The table below gives calculated formation energy and effective electron mass for 9 crystals that contain lead, obtained with PBE as implemented in GPAW 26.7.0.

| crystal | structure | formation energy (eV/atom) | electron mass (mₑ) |
|---|---|---|---|
| CaPbF4 | R-3m | -3.110 | 0.597 |
| BaZr2TiPb2O9 | P3m1 | -2.667 | 1.002 |
| Cs4PbCl6 | R-3c | -1.831 | 1.211 |
| CaPbO2 | P-6m2 | -1.804 | 1.004 |
| GePb2O6 | C2 | -1.004 | 0.198 |
| Si2GePbN4O2 | P1 | -0.711 | 0.591 |
| Pb2SeS | Imma | -0.549 | 0.158 |
| Pb2SeS | P-4m2 | -0.375 | 0.461 |
| Zn2Pb4Te5Se | Pm | -0.352 | 0.393 |

The values of formation energy span from -3.110 eV/atom (CaPbF4) up to -0.352 eV/atom (Zn2Pb4Te5Se). Sorting the table by effective electron mass shows that the formation energy is mostly lower where the effective electron mass is larger, though not in every case.

Cs4PbCl6 and CaPbF4 go against this tendency. The effective electron mass of Cs4PbCl6 is larger (1.211 mₑ compared with 0.597 mₑ), but its formation energy, at -1.831 eV/atom, is higher than the -3.110 eV/atom of CaPbF4. Likewise, Pb2SeS (P-4m2) has a larger effective electron mass than GePb2O6 (0.461 mₑ versus 0.198 mₑ), whilst its formation energy is higher (-0.375 eV/atom versus -1.004 eV/atom). CaPbF4 (0.597 mₑ) and Si2GePbN4O2 (0.591 mₑ) are almost matched in effective electron mass, yet their formation energy differs noticeably, at -3.110 eV/atom and -0.711 eV/atom respectively.